# Calculated band gaps for crystals of space group R3

Using GPAW with r2SCAN, we computed the band gaps of 9 crystals of space group R3. The table gives the values. The crystal structures had been relaxed with LDA before these calculations. The mean atomic mass was not a result of the calculations. It follows from the formula.

| crystal | band gap (eV) | mean atomic mass (u) |
|---|---|---|
| Co3NiSi4 | 0.000 | 43.5 |
| LuGaIn2O6 | 2.806 | 57.0 |
| Ge7Sn | 0.000 | 78.4 |
| GaIn2BiO6 | 2.116 | 60.4 |
| Li2TaVO6 | 2.713 | 34.2 |
| SiGe7 | 0.000 | 67.1 |
| Al2GaInSe6 | 0.929 | 71.2 |
| AlGa2InO6 | 3.617 | 37.7 |
| Li2TaNbO6 | 4.019 | 38.4 |

We split the table into the 5 crystals that contain oxygen and the rest. Their mean band gaps were 3.054 eV and 0.232 eV. The band gap and the mean atomic mass mostly moved in opposite directions: where the band gap was larger, the mean atomic mass was usually lower. Comparing GaIn2BiO6 with Co3NiSi4 gave an exception. GaIn2BiO6 had a larger band gap, 2.116 eV against 0.000 eV, and still a mean atomic mass that was higher, 60.4 u against 43.5 u. Li2TaNbO6 and Li2TaVO6 also went against the trend: Li2TaNbO6 had the larger band gap (4.019 eV against 2.713 eV), yet its mean atomic mass was higher than that of Li2TaVO6 (38.4 u against 34.2 u).